## Crystals of space group Cm and their volume per atom and band gap

So far, 15 crystals of space group Cm have been calculated with PBE in the unnamed code, and their volume per atom and band gap are listed in the table.

```
crystal   volume per atom (Å³)  band gap (eV)
H                        15.73           9.04
ZnBe2SO3                 13.98           2.52
Ta2SN4                   19.43           1.91
TaBi3O7                  15.28           1.91
GaN                      11.76           1.49
Zn7BeO8                  11.53           1.11
MgBe2Te3                 26.21           1.04
MgZn7O8                  12.31           1.03
BaMgTiO3                 19.57           0.67
ZnBe4Te                  14.60           0.00
RbP2N2                   22.10           0.00
CdHg5Te6                 36.69           0.00
Si2B3                    10.57           0.00
Al8N7                    11.32           0.00
RuWO4                    11.15           0.00
```

Here, volume per atom seems unrelated to band gap. Although MgBe2Te3 and MgZn7O8 have nearly the same band gap (1.04 eV and 1.03 eV), their volumes per atom differ clearly, at 26.21 Å³ and 12.31 Å³.